The table lists the minimum direct gap, effective hole mass, effective electron mass and volume per atom of 8 crystals that contain tin. All values were calculated with revPBE+D3(BJ) in CP2K.

```
crystal,structure,minimum direct gap (eV),hole mass (mₑ),electron mass (mₑ),volume per atom (Å³)
Si2SnO6,C2,3.638,2.81,0.6,13.4
Mg2GeSnO6,R3,3.127,2.05,0.3,10.7
Si2GeSnO8,Pmmm,2.056,1.48,0.3,9.4
Rb2SnPbCl6,P4/mmm,1.340,0.14,0.2,35.4
SiGeSn2O8,P2/m,1.104,1.56,0.2,10.5
ZnSnP2,I-42d,1.051,0.17,0.1,22.1
Rb2SnPbBr6,P4/mmm,0.923,0.09,0.2,40.6
SnPbAsP,R3m,0.712,0.40,0.4,32.2
```

A larger minimum direct gap tended to go with a larger effective hole mass in this table. An example that did not follow was Rb2SnPbCl6 against SnPbAsP. The minimum direct gap was 1.340 eV for Rb2SnPbCl6 and 0.712 eV for SnPbAsP, yet the effective hole mass of Rb2SnPbCl6 (0.14 mₑ) was smaller than that of SnPbAsP (0.40 mₑ).

The minimum direct gap ranged from 0.712 eV for SnPbAsP to 3.638 eV for Si2SnO6. Of the crystals in the table, 4 contain oxygen. Their mean minimum direct gap was 2.481 eV, against 1.006 eV for the others.